**Elastic constant C12, mean nearest-neighbour distance and elastic constant C11 of crystals that contain selenium**

For 7 crystals that contain selenium, the table gives the elastic constant C12, mean nearest-neighbour distance and elastic constant C11, as calculated with WC in Quantum ESPRESSO.

| crystal | C12 (GPa) | mean nearest-neighbour distance (Å) | C11 (GPa) |
|---|---|---|---|
| PbSe (rock salt) | 12.0 | 3.051 | 140.28 |
| HgSe (zinc blende) | 46.6 | 2.662 | 60.78 |
| VSe (rock salt) | 29.8 | 2.609 | 182.21 |
| GeSe (rock salt) | 8.2 | 2.784 | 188.21 |
| ZnSe (zinc blende) | 54.8 | 2.439 | 90.09 |
| Ag2Se (Pn-3m) | 44.3 | 2.424 | 43.86 |
| Cu2Se (Pn-3m) | 63.8 | 2.222 | 63.66 |

The mean nearest-neighbour distance tends to be smaller where the elastic constant C12 is higher. An exception: the elastic constant C12 of PbSe is higher than that of GeSe (12.0 GPa against 8.2 GPa), but its mean nearest-neighbour distance is larger (3.051 Å against 2.784 Å). Range of the mean nearest-neighbour distance: from 2.222 Å for Cu2Se to 3.051 Å for PbSe.